For 9 crystals that contain silver, the maximum zone-centre phonon frequency without LO shift and band gap were calculated at the r2SCAN level in the unnamed code. The results are tabulated below.

\begin{tabular}{lrr}
\hline
crystal & max. phonon at Γ, no LO shift (cm⁻¹) & band gap (eV) \\
\hline
TlAgTe (Pnma) & 127.55 & 0.90 \\
AlAgS2 (P6\_3/mmc) & 493.97 & 2.12 \\
AlAgSe2 (P6\_3/mmc) & 391.71 & 1.35 \\
Ag2O (antifluorite) & 108.28 & 0.00 \\
TlAgS (Pnma) & 265.84 & 0.65 \\
AlAgO2 (P6\_3/mmc) & 807.05 & 1.90 \\
AgP2 (P2\_1/c) & 473.38 & 0.81 \\
TlAgSe (Pnma) & 154.92 & 0.91 \\
Ag2BiSbO4 (C2) & 628.58 & 1.35 \\
\hline
\end{tabular}

The largest band gap in the table belonged to AlAgS2, at 2.12 eV, and the smallest to Ag2O, at 0.00 eV. Crystals with a higher maximum zone-centre phonon frequency without LO shift generally had a larger band gap as well. TlAgS and TlAgTe went against this trend. TlAgS had the higher maximum zone-centre phonon frequency without LO shift of the two (265.84 cm⁻¹ against 127.55 cm⁻¹), yet its band gap was smaller: 0.65 eV against 0.90 eV. The tendency likewise did not hold for AgP2 and TlAgSe. The maximum zone-centre phonon frequency without LO shift of AgP2 was higher at 473.38 cm⁻¹, compared with 154.92 cm⁻¹ for TlAgSe, while its band gap was smaller, at 0.81 eV compared with 0.91 eV. A mean band gap of 1.79 eV was found for the 3 crystals that contain aluminium, compared with 0.77 eV for the remainder. The band gap showed no steady direction down the group: AlAgO2 1.90 eV, AlAgS2 2.12 eV, AlAgSe2 1.35 eV.